## Table of density of states near the Fermi level, maximum shift of a host atom and defect formation energy for a set of titanium vacancies

The following table gives calculated values for 10 titanium vacancies. The density of states near the Fermi level, maximum shift of a host atom and defect formation energy were computed with PBE, and all runs were performed with the unnamed plane-wave code.

```
crystal     crystal structure                                      defect  DOS within 0.4 eV of the Fermi level (states/eV per atom)  max. shift of a host atom (Å)  defect formation energy (eV)
Ti2N                 P4_2/mnm                Ti vacancy, cell of 23 atoms                                                       0.63                          0.110                           1.7
Ti2AlGa                  Pmmm                Ti vacancy, cell of 31 atoms                                                       0.85                          0.100                           1.7
Ti2SiGe                  C2/m                Ti vacancy, cell of 31 atoms                                                       0.64                          0.138                           1.8
Ti                        hcp                Ti vacancy, cell of 35 atoms                                                       1.30                          0.044                           2.1
Ti9WGe6                  Amm2  Ti vacancy (site 1 of 4), cell of 31 atoms                                                       0.77                          0.177                           2.5
HfTi7Si8                   Pm  Ti vacancy (site 6 of 7), cell of 31 atoms                                                       0.48                          0.126                           3.3
Zr2Ti3N5                 R-3m  Ti vacancy (site 1 of 2), cell of 39 atoms                                                       0.36                          0.105                           3.5
Ti3WC2                   Ima2  Ti vacancy (site 2 of 2), cell of 23 atoms                                                       0.60                          0.107                           3.9
Ti2CoNiSi8               Cmmm                Ti vacancy, cell of 23 atoms                                                       0.42                          0.107                           3.9
HfTi5W2C8                C2/m  Ti vacancy (site 1 of 3), cell of 31 atoms                                                       0.29                          0.093                           6.8
```

Among all entries, the density of states near the Fermi level is highest for the Ti vacancy in Ti, with 1.30 states/eV per atom, and lowest for the Ti vacancy in HfTi5W2C8, with 0.29 states/eV per atom. A higher density of states near the Fermi level is, for the most part, accompanied by a lower defect formation energy. The comparison of the Ti vacancy in Ti with the Ti vacancy in Ti2N runs against this tendency. Although the density of states near the Fermi level of the Ti vacancy in Ti is higher, at 1.30 states/eV per atom compared with 0.63 states/eV per atom, its defect formation energy of 2.1 eV is higher than the 1.7 eV of the Ti vacancy in Ti2N.